## Current results on substitution energy and distance to the site's neighbours for platinum-doped crystals

This report covers 14 platinum-doped crystals. For each of them I calculated the substitution energy and distance to the site's neighbours with PET-OMat-S in UPET 0.3.1, and the table gives the values.

```
crystal    crystal structure                      defect  substitution energy (eV)  mean distance to neighbours (Å)
AlCo                 WC type  Pt-doped, cell of 36 atoms                    -1.019                            2.664
Al4NiRu3               Im-3m  Pt-doped, cell of 32 atoms                    -0.930                            2.628
Ti2Pd                 I4/mmm  Pt-doped, cell of 27 atoms                    -0.790                            2.743
NiCu                  P4/mmm  Pt-doped, cell of 32 atoms                    -0.451                            2.555
ScCo2Si2              I4/mmm  Pt-doped, cell of 25 atoms                    -0.358                            2.372
Fe2CoNi                 Pmm2  Pt-doped, cell of 24 atoms                    -0.293                            2.589
Cu3Ag3Au2               P4mm  Pt-doped, cell of 32 atoms                    -0.219                            2.748
TiOs               CsCl type  Pt-doped, cell of 32 atoms                    -0.045                            2.719
Ni3Si             Cu3Au type  Pt-doped, cell of 32 atoms                     0.142                            2.547
InPd3                 I4/mmm  Pt-doped, cell of 32 atoms                     0.164                            2.857
Rh3Si2                 P-3m1  Pt-doped, cell of 30 atoms                     0.304                            2.701
NiCuS2                  P3m1  Pt-doped, cell of 36 atoms                     0.405                            2.349
AlIr               CsCl type  Pt-doped, cell of 32 atoms                     0.514                            2.626
NbN                NiAs type  Pt-doped, cell of 36 atoms                     4.809                            2.413
```

The distance to the site's neighbours ranges from 2.349 Å for Pt-doped NiCuS2 to 2.857 Å for Pt-doped InPd3. As far as these results go, there is no clear link between substitution energy and distance to the site's neighbours. For the defects, which are neutral, I give energies for atoms exchanged with the pure elements.